**Computed volume per atom and formation energy of selected crystals of space group P6_3/mmc**

The volume per atom and formation energy of 15 crystals of space group P6_3/mmc were obtained from r2SCAN calculations performed with the unnamed plane-wave code and are collected in the table. The mean atomic mass was determined from the formula of each crystal, not from the calculations.

```
crystal	volume per atom (Å³)	formation energy (eV/atom)	mean atomic mass (u)
Ti3Al3C5	10.6	-0.65	26
MgO	11.0	-2.91	20
Hf3Al3C5	11.9	-0.76	61
Zr3Al3C5	12.2	-0.74	38
TiCr2	13.2	0.10	51
NbCr2	13.8	0.17	66
HfCr2	14.6	0.11	94
Ti3Al	16.6	-0.31	43
Sc2Si	19.0	-0.61	39
ZnSiPb	21.5	0.58	100
Li2SiPb	22.3	0.09	62
NaSiPb	23.4	0.15	86
In3Ni	23.5	0.07	101
In3Co	23.6	0.31	101
InSiPb	24.7	0.44	117
```

- The extremes of the formation energy are given by ZnSiPb with 0.58 eV/atom at the upper end and by MgO with -2.91 eV/atom at the lower end.
- The mean atomic mass and the formation energy are found to rise together in most cases.
- A departure from this tendency is seen for In3Ni and NbCr2. Although the mean atomic mass of In3Ni (101 u) is higher than that of NbCr2 (66 u), its formation energy is lower, at 0.07 eV/atom against 0.17 eV/atom.
- For Hf3Al3C5 relative to Sc2Si, too, the tendency is not observed. With 61 u against 39 u, the mean atomic mass of Hf3Al3C5 is higher, whereas its formation energy of -0.76 eV/atom is lower than the value of -0.61 eV/atom found for Sc2Si.